### Calculated density of states near the Fermi level and net spin moment per atom of crystals of space group P3m1 that contain platinum

The table below lists the density of states near the Fermi level and net spin moment per atom of 9 crystals of space group P3m1 that contain platinum, which we calculate with PBEsol in FLEUR MaX-R8.1. The formula fixes the mean atomic mass, so this column does not depend on the calculations.

| crystal | mean atomic mass (u) | DOS within 0.2 eV of the Fermi level (states/eV per atom) | net moment per atom (μB) |
|---|---|---|---|
| NiPdPt | 120.06 | 1.578 | 0.4 |
| CoNiPt | 104.24 | 1.161 | 0.9 |
| CoNiPt2 | 126.95 | 1.146 | 0.8 |
| Fe2Co5Pt3 | 99.16 | 1.143 | 1.4 |
| Co3PdPt2 | 112.23 | 0.959 | 1.0 |
| Co5Ni2Pt3 | 99.73 | 0.930 | 1.1 |
| Co2NiPt | 92.91 | 0.868 | 1.1 |
| FeNiPt | 103.21 | 0.852 | 1.2 |
| Cr3PtTe3Se | 101.60 | 0.602 | 1.2 |

- Fe2Co5Pt3 has the largest net spin moment per atom in the table, 1.4 μB, and NiPdPt has the smallest, 0.4 μB.
- The net spin moment per atom and the mean atomic mass largely run against each other: a larger net spin moment per atom usually comes with a lower mean atomic mass.
- FeNiPt and Co5Ni2Pt3 go against this tendency: FeNiPt has the larger net spin moment per atom (1.2 μB against 1.1 μB), yet its mean atomic mass is higher (103.21 u against 99.73 u).
- Of the crystals in the table, 6 contain nickel. Their mean net spin moment per atom is 0.9 μB, that of the others 1.2 μB.